**Product of resistivity and mean free path and basal-plane Drude plasma energy computed for a set of crystals of space group P4/mmm**

The table lists 6 crystals of space group P4/mmm with their product of resistivity and mean free path and basal-plane Drude plasma energy. We calculated these values with PW91, using VASP.

| crystal | resistivity × mean free path (×10⁻¹⁶ Ω m²) | basal-plane Drude plasma energy (eV) |
|---|---|---|
| TiAl2Rh | 10.3 | 5.02 |
| PtIr | 4.1 | 8.09 |
| HfTaC2 | 9.9 | 6.31 |
| LiMg | 9.9 | 6.96 |
| TaAl2Rh | 11.3 | 5.60 |
| AuPd | 9.8 | 6.41 |

Crystals with a higher basal-plane Drude plasma energy tend to have a smaller product of resistivity and mean free path. The trend is not strict. LiMg and AuPd form an exception. LiMg leads in basal-plane Drude plasma energy, with 6.96 eV against 6.41 eV. Its product of resistivity and mean free path is larger nonetheless, with 9.9 ×10⁻¹⁶ Ω m² against 9.8 ×10⁻¹⁶ Ω m². TaAl2Rh has the largest product of resistivity and mean free path in the table, at 11.3 ×10⁻¹⁶ Ω m². PtIr has the smallest, at 4.1 ×10⁻¹⁶ Ω m².